Computed values of volume per atom and density for crystals that contain hafnium

The following values of volume per atom and density were computed for 10 crystals that contain hafnium. All calculations were performed with SevenNet-0 in SevenNet.

```
crystal           volume per atom (Å³)  density (g/cm³)
KLaHf2O6 (Pmm2)                 14.118              7.4
MgHfZnSnO6 (R3)                 11.737              6.8
Zr2HfO6 (I4/mmm)                11.210              7.5
MgHfO3 (I4/mcm)                 12.500              6.7
Hf3GeO8 (Cmmm)                  10.582              9.6
Hf3Nb3CrN7 (Cm)                 11.158             10.2
SrZrHfPbO6 (R3m)                14.739              7.4
Ba4HfO6 (R-3c)                  19.025              6.5
HfTiSiGe (Pm)                   16.709              8.1
HfTi2N3 (R32)                   10.582              8.3
```

At one end of the range lies Hf3Nb3CrN7, whose density of 10.2 g/cm³ is the highest in the table. At the other end lies Ba4HfO6, with 6.5 g/cm³. On the whole, a larger volume per atom is accompanied by a lower density, though some exceptions occur. An exception to this is found in HfTiSiGe and MgHfZnSnO6. The volume per atom of HfTiSiGe is larger (16.709 Å³ against 11.737 Å³), yet its density is higher, at 8.1 g/cm³ compared with 6.8 g/cm³. Although HfTiSiGe has the larger volume per atom, it is the denser of the two. This is explained by the mean atomic mass: 81.8 u for HfTiSiGe against 48.3 u for MgHfZnSnO6. Since density is mean atomic mass divided by volume per atom, the heavier atoms more than make up for the larger volume. A further exception is given by SrZrHfPbO6 and MgHfO3: SrZrHfPbO6 has the larger volume per atom (14.739 Å³ against 12.500 Å³), yet its density of 7.4 g/cm³ is higher than the 6.7 g/cm³ found for MgHfO3. It may be asked why SrZrHfPbO6 is denser than MgHfO3 despite its larger volume per atom. The answer lies in the mean atomic mass, which is 66.1 u for SrZrHfPbO6 and 50.2 u for MgHfO3. Density being mass per volume, the heavier atoms decide the comparison.